## Mean nearest-neighbour distance and density of crystals that contain sodium

For 8 crystals that contain sodium, I ran PET-OMAD-S calculations in UPET and collected the mean nearest-neighbour distance and density in the table below. Unlike the other columns, the mean atomic mass comes from the formula, not from the calculations.

```
crystal	structure	mean nearest-neighbour distance (Å)	mean atomic mass (u)	density (g/cm³)
NaLiH2	P4/mmm	2.2237	7.99	1.20
Na2SiO3	Cmc2_1	1.8526	20.34	2.61
Na6Sn2S7	C2/c	2.5650	39.99	2.72
Na2LiAlF6	Fm-3m	1.9956	19.39	2.99
Na4GeO4	P-1	2.0238	25.40	3.09
NaCuO	I4/mmm	2.0017	34.18	3.79
NaNb4O5F	P4/mmm	2.1527	44.87	5.81
Na2W3O9	P-3m1	2.0321	52.96	7.17
```

Na2W3O9 has the highest density in the table at 7.17 g/cm³, and NaLiH2 the lowest density at 1.20 g/cm³. There is a tendency for the mean atomic mass to be higher where the density is higher. Na4GeO4 has a higher density than Na6Sn2S7 (3.09 g/cm³ vs. 2.72 g/cm³), yet the mean atomic mass of Na4GeO4 is lower: 25.40 u vs. 39.99 u. Comparing Na6Sn2S7 with Na4GeO4, the mean atomic mass favours Na6Sn2S7, yet Na4GeO4 is denser. The atoms of Na6Sn2S7 occupy 24.394 Å³ each, against 13.667 Å³ in Na4GeO4, and since density is mass per atom over volume per atom, this accounts for the result. For the 5 crystals that contain oxygen, the mean density comes to 4.49 g/cm³, compared with 2.30 g/cm³ for all other entries.